Computed volume per atom and density across crystals that contain carbon

Runs with PBE+D3(BJ) in GPAW give the volume per atom and density of 12 crystals that contain carbon shown below. The atomic mass column needs no calculation. Each value derives from the formula.

```
crystal              mean atomic mass (u)  volume per atom (Å³)  density (g/cm³)
GePb6C5 (P31m)                      114.7                 20.31            9.374
TaBiC2 (P3m1)                       103.5                 17.13           10.035
In2W2PC (Amm2)                      106.7                 16.54           10.713
Cd2C (antifluorite)                  78.9                 16.24            8.073
SnC3 (P-6m2)                         38.7                 15.57            4.125
SiC3 (P-6m2)                         16.0                 12.34            2.157
SiGe3C2O4 (C2)                       33.4                 11.90            4.659
Zn2C (antifluorite)                  47.6                 11.34            6.968
SiC3 (Pmm2)                          16.0                 10.91            2.439
ZnCO3 (R-3c)                         25.1                  9.56            4.354
CO2 (P4_32_12)                       14.7                  7.65            3.184
Be2C (antifluorite)                  10.0                  6.61            2.517
```

The volume per atom ranges from 6.61 Å³ for Be2C to 20.31 Å³ for GePb6C5. A larger volume per atom mostly goes with a higher mean atomic mass. Exceptions exist, among them SiC3 (P-6m2) and Zn2C. The volume per atom of SiC3 (P-6m2) is larger (12.34 Å³ versus 11.34 Å³), while its mean atomic mass is lower (16.0 u versus 47.6 u). The 3 crystals that contain oxygen have a mean volume per atom of 9.70 Å³, the rest 14.11 Å³.